## Calculated volume per atom and formation energy of crystals that contain silicon

The table lists the volume per atom and formation energy of 8 crystals that contain silicon, calculated with MACE-MPA-0 in MACE 0.3.16. The mean atomic mass came from the formula, not from the calculations.

| crystal | volume per atom (Å³) | formation energy (eV/atom) | mean atomic mass (u) |
|---|---|---|---|
| HfIn4Si2GeO14 (Cm) | 13.46 | -2.31 | 45 |
| Ta3Si2Ge4 (C2) | 15.54 | -0.29 | 99 |
| SiGeN2O (Cm) | 13.13 | -1.18 | 29 |
| Nb2NiPtSi2 (P2_1/m) | 14.45 | -0.78 | 83 |
| SiGeSn (Cm) | 25.79 | 0.09 | 73 |
| SiGeO4 (Pmmm) | 8.88 | -2.25 | 27 |
| Ca2SiO4 (P6_3mc) | 14.38 | -3.00 | 25 |
| HfSiO4 (P2_1/m) | 10.86 | -3.16 | 45 |

A higher formation energy tended to go with a larger volume per atom. A counterexample was SiGeN2O compared with Ca2SiO4. Its formation energy of -1.18 eV/atom exceeded the -3.00 eV/atom of Ca2SiO4, but its volume per atom of 13.13 Å³ was smaller than the 14.38 Å³ of Ca2SiO4.